# Minimum optical phonon frequency, transverse speed of sound and mean nearest-neighbour distance for a set of crystals of space group C2

This table holds calculated values of the minimum optical phonon frequency, transverse speed of sound and mean nearest-neighbour distance for 11 crystals of space group C2. All calculations used PET-OMat-S and were run in UPET.

| crystal | min. optical phonon at Γ (cm⁻¹) | transverse speed of sound (km/s) | mean nearest-neighbour distance (Å) |
|---|---|---|---|
| Al3GaFe2 | 106.54 | 3.3 | 2.5090 |
| Ti3TaSi4Ge4 | 89.71 | 3.8 | 2.5680 |
| Fe5Ni3 | 81.76 | 2.5 | 2.4472 |
| Cu2B2SeS3 | 77.16 | 3.6 | 2.0466 |
| HfAg2WO6 | 65.67 | 1.5 | 1.9918 |
| Mg3Zn3In4N8 | 57.74 | 2.2 | 2.0634 |
| Ga4FeAgSe8 | 41.68 | 1.9 | 2.4335 |
| WSiGe2O8 | 35.12 | 2.1 | 1.7215 |
| CdHg5S6 | 29.20 | 1.2 | 2.4032 |
| Zn4Hg2Te4SeS | 22.92 | 1.8 | 2.5939 |
| KMnP2S7 | 20.03 | 1.8 | 2.2075 |

In most cases, the crystal with the higher minimum optical phonon frequency also has the higher transverse speed of sound. Compare HfAg2WO6 and WSiGe2O8: HfAg2WO6 has a higher minimum optical phonon frequency, 65.67 cm⁻¹ against 35.12 cm⁻¹, and still its transverse speed of sound of 1.5 km/s is lower than the 2.1 km/s of WSiGe2O8. The transverse speed of sound ranges from 1.2 km/s for CdHg5S6 to 3.8 km/s for Ti3TaSi4Ge4.

The calculations do not establish that all of these crystals can be made, and a few of them exist only on paper.